The table lists the mean nearest-neighbour distance, electron affinity and ionisation energy of 9 films with (100) faces that contain oxygen. All values were calculated with PBE in Quantum ESPRESSO.

```
crystal,crystal structure,film,mean nearest-neighbour distance (Å),electron affinity (eV),ionisation energy (eV)
SiO2(100),P4_12_12,10.2 Å,1.586,4.764,7.062
GeO2(100),Pbcn,4.4 Å,1.774,5.905,8.045
TiO2(100),C2/m,5.9 Å,1.849,4.521,7.859
ZrGeO4(100),I-4m2,5.8 Å,1.878,3.808,6.354
GaInO3(100),C2/m,19.4 Å,1.927,5.033,6.633
SrCu2O3(100),Cmmm,8.0 Å,1.994,4.198,4.225
Sr2ZrTiO6(100),I4/m,11.4 Å,2.058,3.063,6.032
HfO2(100),P4_2/nmc,5.4 Å,2.074,2.205,4.762
LaCuSO(100),P4/nmm,4.0 Å,2.291,2.921,4.254
```

GeO2(100) has the largest electron affinity here, 5.905 eV. HfO2(100) has the smallest, 2.205 eV. A larger electron affinity usually means a smaller mean nearest-neighbour distance in this table. The link is a tendency, not an exact one. One exception is GaInO3(100) against TiO2(100). GaInO3(100) has the larger electron affinity (5.033 eV against 4.521 eV). Yet its mean nearest-neighbour distance is larger: 1.927 Å against 1.849 Å.